Using VASP with PBEsol, the work function, mean nearest-neighbour distance, density of states near the Fermi level and surface energy were calculated for each of 8 films that contain copper, and the table records the results.

| crystal | crystal structure | film | work function (eV) | mean nearest-neighbour distance (Å) | DOS within 0.2 eV of the Fermi level (states/eV per atom) | surface energy (J/m²) |
|---|---|---|---|---|---|---|
| Hf2Cu(100) | I4/mmm | 6.3 Å | 3.5 | 2.72 | 1.1 | 2.3 |
| Al2Cu(001) | Immm | 16.6 Å | 4.2 | 2.67 | 0.3 | 1.1 |
| Al2CuAg(110) | P4mm | 6.0 Å | 4.5 | 2.63 | 0.4 | 1.2 |
| TiAl3CuPt(010) | Amm2 | 5.5 Å | 4.2 | 2.60 | 0.6 | 2.0 |
| AlCu(101) | P4/mmm | 10.7 Å | 4.5 | 2.56 | 0.2 | 0.8 |
| ZnCu(110) | CsCl type | 12.3 Å | 4.7 | 2.52 | 0.3 | 1.4 |
| Al4CuRh(100) | I422 | 6.0 Å | 4.4 | 2.46 | 0.6 | 1.8 |
| NiCu4(10-11) | R-3m | 4.3 Å | 4.7 | 2.41 | 0.6 | 2.0 |

Reading down the column, we found the largest mean nearest-neighbour distance for Hf2Cu(100) (2.72 Å) and the smallest mean nearest-neighbour distance for NiCu4(10-11) (2.41 Å). When the crystals were compared by mean nearest-neighbour distance and by work function, a larger mean nearest-neighbour distance was mostly matched by a smaller work function. For Al2CuAg(110) compared with Al4CuRh(100), the tendency was reversed. The mean nearest-neighbour distance was 2.63 Å against 2.46 Å, while the work function was 4.5 eV against 4.4 eV, so Al2CuAg(110) had the larger mean nearest-neighbour distance and still the larger work function.